Below are lattice parameter b and volume per atom for 7 crystals of space group Cmc2_1. All numbers come from HSE06+D3(BJ) calculations run in the unnamed plane-wave code.

| crystal | b (Å) | volume per atom (Å³) |
|---|---|---|
| In2Se3 | 19.42 | 25.995 |
| GaInSeS2 | 19.04 | 22.423 |
| GaInS3 | 18.79 | 21.472 |
| In2S3 | 18.48 | 22.875 |
| GaInO3 | 14.68 | 12.195 |
| AlGaO3 | 13.79 | 9.679 |
| In2O3 | 13.74 | 12.113 |

At 25.995 Å³, the volume per atom of In2Se3 is the largest in the set, while AlGaO3 sits at the bottom with 9.679 Å³. In general, volume per atom and lattice parameter b go up together here, with a few departures. Not every pair fits. In2S3 has 22.875 Å³ for the volume per atom and GaInSeS2 has 22.423 Å³, but the lattice parameter b of In2S3 (18.48 Å) is smaller than that of GaInSeS2 (19.04 Å). Averaged over the 3 crystals that contain oxygen, the volume per atom is 11.329 Å³, against 23.191 Å³ for the rest.